## Crystals of four elements: effective hole mass, effective electron mass and band gap

Using MGGAC in VASP, I worked out the effective hole mass, effective electron mass and band gap for 9 crystals of four elements, and these calculated values make up the table below. The crystal structures had already been relaxed with PBEsol before these calculations were done. The column for mean atomic mass follows from the formula alone and did not need any calculation.

```json
[
  {"crystal": "NbAu3Te3Se", "structure": "R3m", "mean atomic mass (u)": 143.20, "hole mass (mₑ)": 0.33, "electron mass (mₑ)": 1.177, "band gap (eV)": 1.166},
  {"crystal": "NbAg3Te3Se", "structure": "R3m", "mean atomic mass (u)": 109.79, "hole mass (mₑ)": 0.46, "electron mass (mₑ)": 1.154, "band gap (eV)": 1.215},
  {"crystal": "Mg2ZnPbTe4", "structure": "Cm", "mean atomic mass (u)": 103.95, "hole mass (mₑ)": 0.58, "electron mass (mₑ)": 0.374, "band gap (eV)": 1.726},
  {"crystal": "Mg2ZnHgTe4", "structure": "Cm", "mean atomic mass (u)": 103.12, "hole mass (mₑ)": 0.50, "electron mass (mₑ)": 0.224, "band gap (eV)": 2.112},
  {"crystal": "NbCu3Te3Se", "structure": "R3m", "mean atomic mass (u)": 93.16, "hole mass (mₑ)": 0.42, "electron mass (mₑ)": 1.063, "band gap (eV)": 1.123},
  {"crystal": "GaInAu2S4", "structure": "P222_1", "mean atomic mass (u)": 88.34, "hole mass (mₑ)": 0.28, "electron mass (mₑ)": 0.105, "band gap (eV)": 0.499},
  {"crystal": "AlInAu2S4", "structure": "P222_1", "mean atomic mass (u)": 83.00, "hole mass (mₑ)": 1.12, "electron mass (mₑ)": 0.291, "band gap (eV)": 1.338},
  {"crystal": "Li3NbTe3Se", "structure": "R3m", "mean atomic mass (u)": 71.94, "hole mass (mₑ)": 1.10, "electron mass (mₑ)": 1.458, "band gap (eV)": 2.007},
  {"crystal": "BaSrSnO4", "structure": "Cmc2_1", "mean atomic mass (u)": 58.24, "hole mass (mₑ)": 2.17, "electron mass (mₑ)": 0.423, "band gap (eV)": 3.982}
]
```

The band gap is largest for BaSrSnO4, at 3.982 eV, and smallest for GaInAu2S4, at 0.499 eV. The data suggest that the effective hole mass tends to increase with the band gap, even if not every crystal follows this.

Mg2ZnHgTe4 and AlInAu2S4 are a case where the tendency fails, since Mg2ZnHgTe4 has the larger band gap (2.112 eV compared with 1.338 eV) but an effective hole mass that is smaller (0.50 mₑ compared with 1.12 mₑ). The 3 crystals that contain gold have a mean band gap of 1.001 eV, whereas the others have a mean of 2.027 eV. The series NbCu3Te3Se 1.123 eV, NbAg3Te3Se 1.215 eV, NbAu3Te3Se 1.166 eV replaces one element by the next one down the same group, and the band gap shows no steady trend.